Bulk modulus and maximum zone-centre phonon frequency without LO shift across crystals of space group Cm

The table lists the bulk modulus and maximum zone-centre phonon frequency without LO shift of 10 crystals of space group Cm. All values were calculated with PET-OMAD-S in UPET.

| crystal | bulk modulus (GPa) | max. phonon at Γ, no LO shift (cm⁻¹) |
|---|---|---|
| Al2InBi2As | 45.1 | 321.50 |
| Y2Al3SiSn | 76.3 | 324.66 |
| Mg6Se5S | 47.7 | 335.60 |
| W3Si5Ge | 210.0 | 410.94 |
| Al2GaIn2P5 | 74.5 | 422.18 |
| Li3V3SeS5 | 71.9 | 458.79 |
| Al2In3SbN4 | 113.9 | 672.53 |
| Zr2HfWC4 | 250.6 | 685.00 |
| Ta3WC2N2 | 320.4 | 698.05 |
| YSc3Al2N6 | 144.2 | 706.51 |

The bulk modulus is highest for Ta3WC2N2 (320.4 GPa) and lowest for Al2InBi2As (45.1 GPa). Ordering the crystals by rising bulk modulus puts them roughly in order of rising maximum zone-centre phonon frequency without LO shift too. Compare Y2Al3SiSn and Li3V3SeS5. The bulk modulus is 76.3 GPa for Y2Al3SiSn and 71.9 GPa for Li3V3SeS5, so Y2Al3SiSn has the higher bulk modulus. Still, its maximum zone-centre phonon frequency without LO shift of 324.66 cm⁻¹ is lower than the 458.79 cm⁻¹ of Li3V3SeS5.

These calculations do not show whether all of these crystals can be made. Some of them exist only on paper.